# Crystals of space group Fm-3m and their calculated formation energy, elastic constant C12 and elastic constant C11

Listed in this table are 11 crystals of space group Fm-3m, together with their formation energy, elastic constant C12 and elastic constant C11. All values were calculated with PBEsol using SIESTA 5.4.2.

```
crystal    formation energy (eV/atom)  C12 (GPa)  C11 (GPa)
LiPt7                          −0.241        225        366
Cs2TaNbO6                      −2.592         98        377
Ba2YNbO6                       −3.343         70        298
Li3Ag                          −0.122         31         32
Li3In                          −0.263         23         37
Rb2PbClF6                      −2.017         22         18
KGa3                            0.098         22         41
Cs2SnF6                        −2.866         15         30
K2PdF6                         −2.253         13         36
Rb2PtCl6                       −1.420         12         23
Rb2NaYCl6                      −2.322          9         49
```

For the crystals listed, knowledge of the elastic constant C11 gives little indication of the formation energy. The formation energy ranges from −3.343 eV/atom for Ba2YNbO6 to 0.098 eV/atom for KGa3.